**Minimum direct gaps of crystals that contain tellurium**

The table lists the minimum direct gaps of 6 crystals that contain tellurium, calculated with optB88-vdW in CP2K 2026.2. Before these calculations, the crystal structures were relaxed with r2SCAN+rVV10. The mean atomic mass is not a calculated result but follows from the formula.

| crystal | structure | minimum direct gap (eV) | mean atomic mass (u) |
|---|---|---|---|
| Ge2Sb4Te7Se | Cm | 0.303 | 114.61 |
| W2Mo2Te5Se3 | P3m1 | 0.690 | 119.54 |
| WMo3Te5S3 | Cm | 0.710 | 100.49 |
| W2Mo2Te5Se2S | Cm | 0.940 | 115.63 |
| W4Te5S3 | Cm | 1.011 | 122.46 |
| WMoTeSe3 | Cm | 1.088 | 107.38 |

Within this set, minimum direct gap and mean atomic mass appear unrelated. The largest minimum direct gap in the table belongs to WMoTeSe3 (1.088 eV), the smallest to Ge2Sb4Te7Se (0.303 eV).